# Effective hole mass, effective electron mass and mean nearest-neighbour distance in a set of crystals that contain tin

For this part of the report we calculated the effective hole mass, effective electron mass and mean nearest-neighbour distance of 8 crystals that contain tin using r2SCAN+SOC in the unnamed code, and the results are collected in the table.

```
crystal            hole mass (mₑ)  electron mass (mₑ)  mean nearest-neighbour distance (Å)
GaAuSnS4 (I-4)                0.5               0.196                                2.340
CdHgSnSe3 (P3m1)              0.5               0.161                                2.694
TiSnPb2O6 (Fm-3m)             0.6               0.310                                2.142
Sn4TeSeS6 (R3m)               0.7               0.416                                2.623
Si5SnC6 (P3m1)                0.7               0.471                                1.898
SnO2 (P4_2/nmc)               1.1               0.185                                2.018
Hf3SnO8 (I-42m)               1.6               0.697                                2.028
WSnO5 (Pmc2_1)                4.7               1.249                                1.844
```

Of all the crystals in the table, CdHgSnSe3 has the largest mean nearest-neighbour distance (2.694 Å) and WSnO5 the smallest (1.844 Å). When we compare the effective hole mass with the mean nearest-neighbour distance, we see that a larger effective hole mass usually comes with a smaller mean nearest-neighbour distance. This does not hold for Hf3SnO8 and Si5SnC6, though: the effective hole mass of Hf3SnO8 is larger (1.6 mₑ compared with 0.7 mₑ), yet its mean nearest-neighbour distance is larger than that of Si5SnC6 (2.028 Å compared with 1.898 Å).

These results do not tell us if all the crystals can be made in practice. Some of them have only been described on paper.